Below you will find 9 point defects in crystals that contain zirconium. Their distance to the site's neighbours and density of states near the Fermi level were calculated with r2SCAN, and VASP 6.6.1 was the program used.

| crystal | crystal structure | defect | mean distance to neighbours (Å) | DOS within 0.4 eV of the Fermi level (states/eV per atom) |
|---|---|---|---|---|
| Ba2ZrTaO6 | P4/mmm | K-doped, cell of 30 atoms | 2.958 | 0.159 |
| ZrN | NiAs type | 5.56% C | 2.294 | 0.259 |
| ZrTiCN | R3m | 12.5% B | 2.219 | 0.274 |
| ZrHfTiN3 | P3m1 | Pb-doped, cell of 24 atoms | 2.433 | 0.309 |
| ZrMoN2 | P-6 | 16.7% Pb | 2.421 | 0.341 |
| ZrTaPb2O6 | P4/mmm | 4.17% N | 2.005 | 0.346 |
| ZrTiSi2 | Pmc2_1 | 12.5% Nb | 2.711 | 0.356 |
| ZrTi5N6 | P-3m1 | 16.7% B | 2.265 | 0.409 |
| Zr2TiPdSi4 | Pm | 25% Ga | 2.743 | 0.522 |

A first guess might be that distance to the site's neighbours and density of states near the Fermi level go together, but in this table they show no clear relation. Look at ZrN with 5.56% C next to ZrTi5N6 with 16.7% B. Both have about the same distance to the site's neighbours (2.294 Å against 2.265 Å), but the density of states near the Fermi level is 0.259 states/eV per atom for ZrN with 5.56% C and 0.409 states/eV per atom for ZrTi5N6 with 16.7% B.